Band gaps of crystals that contain chlorine

We start from a table of 10 crystals that contain chlorine. The columns give the band gaps, which were obtained from PBE calculations run in PySCF 2.15.1. The structures used here were relaxed beforehand with PBEsol. Unlike the other columns, the mean atomic mass was not calculated with the method above but worked out from the formula.

```
crystal,structure,band gap (eV),mean atomic mass (u)
Cs2BrCl,R-3m,4.710,95.3
CsPbCl3,Pnma,3.213,89.3
CsCl,rock salt,5.050,84.2
CsCl,CsCl type,5.432,84.2
Tl2GeSnCl6,P4/mmm,0.000,81.3
LaBrCl2,Pm,4.089,72.4
GeSnPCl,R3m,0.000,64.4
Ag5PS4Cl2,Amm2,1.419,64.1
EuSnCl2O2,P4mm,0.000,62.3
CoCl3,ReO3 type,0.000,41.3
```

The 4 crystals that contain caesium have a mean band gap of 4.601 eV. For the others, the mean is 0.918 eV. Comparing the columns, crystals with a larger band gap mostly have a higher mean atomic mass as well.

An exception appears with Ag5PS4Cl2 and Tl2GeSnCl6. Although Ag5PS4Cl2 has the larger band gap (1.419 eV against 0.000 eV), its mean atomic mass of 64.1 u is lower than the 81.3 u of Tl2GeSnCl6. A further exception is found with CsCl (CsCl type) and Cs2BrCl. Of the two, CsCl (CsCl type) has the larger band gap, 5.432 eV compared with 4.710 eV for Cs2BrCl, but its mean atomic mass is lower, at 84.2 u against 95.3 u.